The table lists 6 germanium-doped crystals that contain nitrogen with their distance to the site's neighbours and change in volume per atom. All values were calculated with LDA in CP2K.

| crystal | crystal structure | defect | mean distance to neighbours (Å) | change in volume (%) |
|---|---|---|---|---|
| ScAlGa2N4 | P-42m | Ge-doped, cell of 32 atoms | 1.870 | -1.04 |
| Sc2AlGaN4 | I-4 | Ge-doped, cell of 32 atoms | 1.859 | 0.21 |
| Al3AsPN | Imm2 | Ge-doped, cell of 30 atoms | 2.329 | 0.22 |
| AlGa2As2N | I-4m2 | Ge-doped, cell of 30 atoms | 2.029 | 0.51 |
| P3N5 | Imm2 | Ge-doped, cell of 32 atoms | 1.771 | 1.37 |
| Al2InPN2 | P3m1 | Ge-doped, cell of 24 atoms | 2.301 | 4.90 |

No clear link between the change in volume per atom and the distance to the site's neighbours appears in these results.